### Data on crystals that contain iron: shear modulus and Poisson's ratio

For each of 10 crystals that contain iron, the table gives the shear modulus and Poisson's ratio as calculated with MACE-MPA-0 in MACE.

| crystal | shear modulus (GPa) | Poisson's ratio |
|---|---|---|
| FeMo (CsCl type) | 35 | 0.415 |
| FeCoSi4 (R-3m) | 41 | 0.384 |
| FeNiO2 (P4/mmm) | 70 | 0.342 |
| Fe3Co2Pd (P-3m1) | 67 | 0.341 |
| Fe3W (Fm-3m) | 77 | 0.338 |
| HfCdFe2Re2 (Pm) | 64 | 0.335 |
| Fe8CN (Fm-3m) | 97 | 0.312 |
| LiGa4Fe6 (R-3m) | 50 | 0.306 |
| FeCo2Pt (P4/mmm) | 94 | 0.298 |
| GaFe2B2 (Cmmm) | 102 | 0.263 |

The highest shear modulus in the table belongs to GaFe2B2, at 102 GPa, and the lowest to FeMo, at 35 GPa. There is a general tendency for a higher Poisson's ratio to be accompanied by a lower shear modulus. One departure from the tendency involves FeNiO2 and LiGa4Fe6. Although FeNiO2 has the higher Poisson's ratio of the two, at 0.342 against 0.306, its shear modulus of 70 GPa is higher than the 50 GPa of LiGa4Fe6. A nearly identical Poisson's ratio need not mean a similar shear modulus, as Fe8CN (0.312, 97 GPa) and LiGa4Fe6 (0.306, 50 GPa) show.